**Calculated distance to the site's neighbours and density of states near the Fermi level of point defects in crystals that contain carbon**

Here we consider 9 point defects in crystals that contain carbon and report their distance to the site's neighbours and density of states near the Fermi level, which were calculated at the PBE level with GPAW 26.7.0.

| crystal | crystal structure | defect | mean distance to neighbours (Å) | DOS within 0.4 eV of the Fermi level (states/eV per atom) |
|---|---|---|---|---|
| NbSiC2 | P6_3mc | Bi-doped, cell of 32 atoms | 2.31 | 0.380 |
| W2C | P-31m | B-doped, cell of 27 atoms | 2.14 | 0.537 |
| Si3SnPbC3 | – | 8.33% P, sheet | 2.18 | 0.157 |
| SnGeSiC | R3m | Sb-doped, cell of 32 atoms | 2.55 | 0.198 |
| TaC | rock salt | W-doped, cell of 32 atoms | 2.23 | 0.316 |
| YCI | – | 25% Cl, sheet | 1.98 | 0.274 |
| Ti2Mo2SiC3 | P6_3/mmc | 25% Hf | 2.28 | 0.395 |
| ZrTa2C3 | P-3m1 | 8.33% B | 2.27 | 0.287 |
| Ti3NbAl2C2 | P3m1 | Cl-doped, cell of 32 atoms | 2.30 | 0.424 |

The largest distance to the site's neighbours in the table belongs to Sb-doped SnGeSiC (2.55 Å), and the smallest to YCI with 25% Cl (1.98 Å). For these crystals, the distance to the site's neighbours and the density of states near the Fermi level appear to vary independently of one another. For the 4 entries that contain silicon, the mean distance to the site's neighbours comes to 2.33 Å. The other entries average 2.18 Å.